Listed below are the volume per atom and band gap of 13 crystals that contain beryllium. All values were obtained from calculations with optB88-vdW in SIESTA.

```
crystal,structure,volume per atom (Å³),band gap (eV)
BeNi,CsCl type,8.72,0.0
Li2BeSiO4,Pc,9.04,6.0
ZnBeO2,Pmn2_1,9.37,2.5
ZnBeO2,P3m1,9.52,2.3
BeSiN2,P-6m2,9.82,0.0
BePt2Si,Heusler,13.26,0.0
BeGaPt2,Heusler,13.90,0.0
BePt2Ge,Heusler,14.19,0.0
BeAu2,I4/mmm,14.53,0.0
BeAgPt2,Heusler,14.58,0.0
Be4SeS3,P-43m,14.97,2.8
Be2SeS,P-4m2,15.88,2.5
ZnBeSe2,P3m1,20.47,2.2
```

No clear relation between the band gap and the volume per atom is seen in this table.